Films with (11-20) faces and their calculated surface energy and mean nearest-neighbour distance

For this numerical experiment the surface energy and mean nearest-neighbour distance of 7 films with (11-20) faces were calculated with PBEsol, using VASP 6.6.1, and the results are collected in the following table.

```
crystal	crystal structure	film	surface energy (J/m²)	mean nearest-neighbour distance (Å)
Ca4Sb2Se(11-20)	P-6m2	9.9 Å	0.461	2.89
GaInAsN(11-20)	P3m1	3.8 Å	0.503	2.03
Al2Ga2InAs5(11-20)	R3m	4.1 Å	0.556	2.42
La2SeO2(11-20)	P-3m1	4.0 Å	0.788	2.36
GaAlP2(11-20)	P3m1	5.8 Å	0.902	2.33
MgBC(11-20)	P-6m2	7.1 Å	1.763	1.86
MoSi3C4(11-20)	P3m1	7.7 Å	2.464	1.85
```

The mean nearest-neighbour distance spans a range from 1.85 Å for MoSi3C4(11-20) up to 2.89 Å for Ca4Sb2Se(11-20). On the whole, the mean nearest-neighbour distance is smaller where the surface energy is higher, even if not every pair of crystals follows this pattern. One pair that departs from this trend is La2SeO2(11-20) and GaInAsN(11-20). Although the surface energy of La2SeO2(11-20) is higher (0.788 J/m² compared with 0.503 J/m²), its mean nearest-neighbour distance of 2.36 Å is larger than the 2.03 Å found for GaInAsN(11-20).